The table below lists maximum zone-centre phonon frequency without LO shift and volume per atom for 8 crystals of space group I4_1/amd, calculated with PET-OMAD-S in UPET 0.3.1. The mean atomic mass is fixed by the formula and is not an output of the calculations.

| crystal | max. phonon at Γ, no LO shift (cm⁻¹) | volume per atom (Å³) | mean atomic mass (u) |
|---|---|---|---|
| ZrCO4 | 980 | 9.3 | 28 |
| GeO2 | 790 | 10.5 | 35 |
| TiAl | 340 | 16.0 | 37 |
| CaWO4 | 956 | 14.9 | 48 |
| YTaO4 | 915 | 14.4 | 56 |
| TaInO4 | 875 | 12.2 | 60 |
| In | 123 | 26.5 | 115 |
| Bi | 74 | 32.3 | 209 |

The largest volume per atom in the table belongs to Bi (32.3 Å³), the smallest to ZrCO4 (9.3 Å³). In most pairs of crystals, the one with the higher maximum zone-centre phonon frequency without LO shift has the smaller volume per atom. CaWO4 and GeO2 go against this tendency. CaWO4 has the higher maximum zone-centre phonon frequency without LO shift (956 cm⁻¹ against 790 cm⁻¹), yet its volume per atom is larger (14.9 Å³ against 10.5 Å³). The 5 crystals that contain oxygen have a mean volume per atom of 12.3 Å³, the others one of 24.9 Å³.